# Point defects in crystals that contain manganese: calculated maximum shift of a host atom, defect formation energy and outward shift of the neighbours

Collected here are the maximum shift of a host atom, defect formation energy and outward shift of the neighbours of 15 point defects in crystals that contain manganese. None of the values is taken from experiment, since each was obtained in a MACE-MPA-0 calculation with MACE.

| crystal | crystal structure | defect | max. shift of a host atom (Å) | defect formation energy (eV) | mean outward shift of neighbours (Å) |
|---|---|---|---|---|---|
| CsMnI3 | P6_3/mmc | I vacancy, cell of 29 atoms | 0.4 | 1.6 | 0.321 |
| Mn3Si | Fm-3m | Mn vacancy (next to 4 Mn and 4 Si), cell of 31 atoms | 0.2 | 1.2 | -0.137 |
| Mn2Al2GaGe | P4mm | Mn vacancy, cell of 23 atoms | 0.2 | 1.2 | -0.032 |
| Na2MnCoAs2 | P-4m2 | Mn vacancy, cell of 23 atoms | 0.2 | 0.8 | -0.096 |
| Mn2Fe2Co | I4mm | Mn vacancy (next to 4 Co and 4 Fe), cell of 24 atoms | 0.1 | 1.9 | -0.127 |
| MnAlGe | P4/nmm | Al vacancy, cell of 23 atoms | 0.1 | 1.7 | -0.020 |
| MnGa4 | Im-3m | Mn-on-Ga antisite, cell of 30 atoms | 0.1 | 2.2 | 0.062 |
| MnAl4Cu | I422 | Cu vacancy, cell of 23 atoms | 0.1 | 0.8 | -0.063 |
| Zr6MnTe2 | P-62m | Mn-on-Zr antisite (13-fold site), cell of 27 atoms | 0.1 | 1.3 | -0.011 |
| MnS2 | Pa-3 | Mn vacancy, cell of 23 atoms | 0.1 | 1.6 | 0.074 |
| V2MnFe | P4/mmm | Mn vacancy, cell of 31 atoms | 0.1 | 2.5 | -0.069 |
| Ta3Mn3Sb2 | Pmm2 | Mn vacancy (14-fold site), cell of 31 atoms | 0.1 | 0.6 | 0.001 |
| MnZnS2 | Cm | Zn-on-Mn antisite, cell of 32 atoms | 0.0 | -0.6 | -0.039 |
| MnAu2 | I4/mmm | Mn vacancy, cell of 26 atoms | 0.0 | 1.1 | -0.033 |
| MnAl2Ni | P4/mmm | Mn-on-Ni antisite, cell of 32 atoms | 0.0 | 0.9 | 0.034 |

Within the table, the I vacancy in CsMnI3 has the largest outward shift of the neighbours, at 0.321 Å, while the Mn vacancy in Mn3Si has the smallest, at -0.137 Å. Comparing the defect formation energy with the outward shift of the neighbours, we find no consistent pattern in these data.

The defect energies are for neutral defects, with atoms exchanged against the pure elements.